# Young's modulus, elastic constant C33, elastic constant C44 and elastic constant C12 for a set of crystals that contain aluminium

For 19 crystals that contain aluminium, the Young's modulus, elastic constant C33, elastic constant C44 and elastic constant C12 were calculated with MACE-MPA-0 in MACE 0.3.16 and collected in the table below.

| crystal | structure | Young's modulus (GPa) | C33 (GPa) | C44 (GPa) | C12 (GPa) |
|---|---|---|---|---|---|
| AlGa4In3As8 | R3m | 64.6 | 111 | 21.6 | 39 |
| Al4Ag3 | R3m | 72.3 | 142 | 28.6 | 63 |
| Al6GaAs6P | R3m | 95.6 | 150 | 31.9 | 61 |
| Al6Cu2Ru | I4/mmm | 104.8 | 143 | 51.7 | 59 |
| YAlIn2N4 | I-4 | 126.5 | 156 | 64.2 | 104 |
| TiAlCuAg | P4mm | 130.4 | 146 | 81.6 | 86 |
| TiAlNiAg | P4mm | 130.6 | 189 | 71.4 | 94 |
| HfAlN | P31m | 156.3 | 302 | 49.2 | 125 |
| TaAl2Ir | I-4m2 | 159.9 | 254 | 59.3 | 186 |
| Ti4AlCdC2 | P-6m2 | 178.4 | 206 | 63.8 | 94 |
| Al5NiPt2Ru2 | P4mm | 179.9 | 244 | 92.3 | 149 |
| YAlO3 | R-3 | 183.6 | 287 | 73.5 | 144 |
| Al5CuWMo | P4/mmm | 200.7 | 346 | 104.9 | 186 |
| NbAl10W | P312 | 200.8 | 287 | 80.0 | 92 |
| Al2CuRu | P4/mmm | 227.2 | 250 | 88.8 | 107 |
| TiAl2GaO6 | R3 | 237.9 | 303 | 83.2 | 167 |
| Al2BN3 | P3m1 | 250.2 | 529 | 95.0 | 199 |
| Al3FeCo4 | P4/mmm | 268.2 | 289 | 137.2 | 133 |
| Hf6AlSiC4 | P-6m2 | 301.8 | 340 | 124.3 | 105 |

The highest elastic constant C44 in the table belonged to Al3FeCo4 (137.2 GPa), the lowest to AlGa4In3As8 (21.6 GPa). In most pairs of crystals, the one with the higher elastic constant C44 also had the higher Young's modulus. An example that did not follow was TiAlCuAg against Ti4AlCdC2. The elastic constant C44 was 81.6 GPa for TiAlCuAg and 63.8 GPa for Ti4AlCdC2, yet the Young's modulus of TiAlCuAg (130.4 GPa) was lower than that of Ti4AlCdC2 (178.4 GPa). YAlIn2N4 compared with HfAlN is an exception too. Although the elastic constant C44 of YAlIn2N4 is higher (64.2 GPa against 49.2 GPa), its Young's modulus is lower: 126.5 GPa against 156.3 GPa. Although TiAlCuAg and TiAl2GaO6 were close in elastic constant C44, at 81.6 GPa and 83.2 GPa, their Young's moduli of 130.4 GPa and 237.9 GPa were clearly apart. The mean elastic constant C44 was 45.6 GPa for the 3 crystals that contain gallium and 79.1 GPa for the rest.